# Crystals of space group I4/mcm that contain fluorine: calculated effective electron mass and lattice parameter a

For this exercise we took 7 crystals of space group I4/mcm that contain fluorine and calculated their effective electron mass and lattice parameter a with PBE, using GPAW. The results are in the table.

| crystal | electron mass (mₑ) | a (Å) |
|---|---|---|
| KAuF4 | 3.301 | 6.2173 |
| SrPdF4 | 1.872 | 5.9310 |
| BaPdF4 | 1.831 | 6.2757 |
| AgAuF4 | 1.676 | 5.8825 |
| PdPbF4 | 1.162 | 5.9920 |
| KTlF4 | 0.717 | 5.6428 |
| KInF4 | 0.587 | 5.3979 |

When we sorted the crystals by effective electron mass, the lattice parameter a mostly rose along with it: where the effective electron mass was larger, the lattice parameter a was usually larger too. The trend did not hold for every pair. KAuF4 had the larger effective electron mass (3.301 mₑ against 1.831 mₑ), yet its lattice parameter a (6.2173 Å) was smaller than that of BaPdF4 (6.2757 Å). Of all the crystals, BaPdF4 had the largest lattice parameter a (6.2757 Å), while KInF4 had the smallest (5.3979 Å). It was also useful to average by group. For the 3 crystals that contain palladium, the mean lattice parameter a came to 6.0662 Å, compared with 5.7851 Å for the remaining crystals.